### Density and volume per atom across crystals that contain antimony

The table lists the density and volume per atom of 11 crystals that contain antimony, calculated with rev-vdW-DF2 in VASP. The mean atomic mass column is taken from the formulas rather than computed.

| crystal | density (g/cm³) | mean atomic mass (u) | volume per atom (Å³) |
|---|---|---|---|
| GaBSb2N4 (Pmm2) | 5.5 | 47.51 | 14.45 |
| InGe2SbS5 (R3m) | 4.4 | 60.24 | 22.48 |
| BSb (Fmm2) | 4.8 | 66.28 | 22.94 |
| BiSbSeS2 (R3m) | 6.0 | 94.77 | 26.05 |
| Sb4Te3S3 (Cm) | 5.7 | 96.60 | 28.35 |
| Ge2Sb4Te5Se3 (Cm) | 6.1 | 107.66 | 29.11 |
| Sb2Te2Se (C2/m) | 6.2 | 115.54 | 30.97 |
| BiSb3Te3Se3 (Cm) | 6.5 | 119.40 | 30.34 |
| SbTe (P-3m1) | 6.4 | 124.68 | 32.29 |
| BiSb3Te5Se (Cm) | 6.6 | 129.12 | 32.31 |
| Bi5SbTe8S (Cm) | 7.3 | 147.97 | 33.71 |

Of all entries, Bi5SbTe8S has the highest density, at 7.3 g/cm³, and InGe2SbS5 the lowest, at 4.4 g/cm³. On the whole, entries whose density is higher also show a higher mean atomic mass.

GaBSb2N4 runs against this trend: its density is higher than that of InGe2SbS5 (5.5 g/cm³ against 4.4 g/cm³), yet its mean atomic mass, at 47.51 u, is lower than the 60.24 u of InGe2SbS5. More room per atom explains why InGe2SbS5 is less dense than GaBSb2N4 despite its heavier atoms. The volume per atom is 22.48 Å³ for InGe2SbS5 and 14.45 Å³ for GaBSb2N4.